Here are 12 arsenic-doped crystals with their density of states near the Fermi level, change in volume per atom and distance to the site's neighbours. The values come from r2SCAN calculations run in VASP.

```
crystal,crystal structure,defect,DOS within 0.4 eV of the Fermi level (states/eV per atom),change in volume (%),mean distance to neighbours (Å)
Si3Ge2C,P3m1,"As-doped, cell of 24 atoms",0.1,0.316,2.36
NiSbS,P2_13,"As-doped, cell of 24 atoms",0.5,-1.477,2.42
Co3Si,P6_3/mmc,"As-doped, cell of 24 atoms",1.1,1.018,2.46
Si2Ge5Sn,P3m1,"As-doped, cell of 32 atoms",0.2,-1.078,2.51
Hg2TeS,R3m,"As-doped, cell of 28 atoms",0.2,-1.939,2.56
Ni3Sn,P6_3/mmc,"As-doped, cell of 24 atoms",0.7,-1.696,2.56
MnPtSb,half-Heusler,"As-doped, cell of 24 atoms",0.3,-1.372,2.62
Ge2Sn,P3m1,"As-doped, cell of 24 atoms",0.1,1.000,2.63
V3Si,Pm-3n,"As-doped, cell of 32 atoms",1.2,0.291,2.65
W3MoSi8,Cmmm,"As-doped, cell of 24 atoms",0.1,1.007,2.65
ZrHfSi2,Amm2,"As-doped, cell of 24 atoms",0.4,0.553,2.73
Ta6SiGe,Pm-3,"As-doped, cell of 32 atoms",0.8,0.262,2.89
```

There's no clear trend linking the change in volume per atom to the distance to the site's neighbours among these crystals. Averaged over the 7 crystals that contain silicon, the change in volume per atom is 0.338 %, compared with −1.097 % for the others.